### A table of crystals of three elements with their density of states near the Fermi level and Fermi velocity

We consider 16 crystals of three elements. Their density of states near the Fermi level and Fermi velocity, given in the table, are results of PBEsol calculations carried out in SIESTA. Before these calculations, the structures were relaxed with a different method, PBE. Unlike the other columns, the mean atomic mass is not calculated but obtained from the formula of each crystal.

```
crystal,structure,mean atomic mass (u),DOS within 0.2 eV of the Fermi level (states/eV per atom),mean Fermi velocity (×10⁵ m/s)
ZrTiN2,R-3m,42,0.4,6.692
MnAl2Co,P4/mmm,42,0.7,2.826
AlCoNi,I4mm,48,1.5,1.757
NbMoN2,P-6m2,54,0.5,4.817
MnFe2Co,P3m1,56,1.3,2.671
Fe2CoNi,P2/m,57,1.0,2.669
ScInNi2,Heusler,69,0.6,4.863
Ni2RuGe,Heusler,73,1.4,1.667
GaInAs2,C2/m,84,0.6,7.082
LiHfGa,P-6m2,85,0.6,3.578
CoRu2Mo,P-6m2,89,1.1,3.514
MnNi2Pt,C2/m,92,1.1,2.520
HfVGe2,R-3m,94,0.7,2.500
ScHf2V,Pmm2,113,1.1,2.212
MgPtSb,half-Heusler,114,0.4,7.873
MnPtSb,half-Heusler,124,0.3,7.113
```

The highest density of states near the Fermi level in the table belongs to AlCoNi (1.5 states/eV per atom), the lowest to MnPtSb (0.3 states/eV per atom). The density of states near the Fermi level and the Fermi velocity tend to move in opposite directions: where the density of states near the Fermi level is higher, the Fermi velocity is mostly lower. The tendency does not hold in every case. Compare CoRu2Mo and HfVGe2: the former has the higher density of states near the Fermi level (1.1 states/eV per atom against 0.7 states/eV per atom), but its Fermi velocity is higher (3.514 ×10⁵ m/s against 2.500 ×10⁵ m/s). Grouping the table, we obtain a mean density of states near the Fermi level of 1.1 states/eV per atom for the 5 crystals that contain cobalt and of 0.7 states/eV per atom for all others.